# Table of gap between filled and empty levels and maximum atomic spin moment: point defects in crystals that contain oxygen

This table holds gap between filled and empty levels and maximum atomic spin moment of 10 point defects in crystals that contain oxygen. Each value is an r2SCAN+D4 result from VASP. Structures come from an earlier relaxation with r2SCAN.

| crystal | crystal structure | defect | gap between filled and empty levels (eV) | max. spin moment of an atom (μB) |
|---|---|---|---|---|
| In2O3 | R-3c | 8.33% N | 1.004 | 0.569 |
| MgZn2Cd3O6 | P3m1 | 25% Cu | 0.000 | 0.706 |
| LuAl3O6 | R3 | Lu vacancy, cell of 39 atoms | 0.280 | 0.571 |
| Mg2Zn2CdO5 | Cm | Zn vacancy (site 1 of 2), cell of 29 atoms | 0.030 | 0.370 |
| SrSiO3 | cubic perovskite | Sb-doped, cell of 40 atoms | 0.000 | 0.322 |
| AlGaO3 | R32 | Ga vacancy, cell of 39 atoms | 0.310 | 0.538 |
| BSbO4 | I-4 | Li interstitial, cell of 25 atoms | 0.505 | 0.232 |
| ZnSiO3 | Imm2 | 16.7% N | 0.921 | 0.538 |
| Al2SiO5 | P-1 | Al-on-Si antisite (site 1 of 2), cell of 32 atoms | 0.000 | 0.289 |
| RbLuO2 | R-3m | H interstitial, cell of 29 atoms | 0.239 | 0.076 |

In this table, gap between filled and empty levels and maximum atomic spin moment show no clear relation.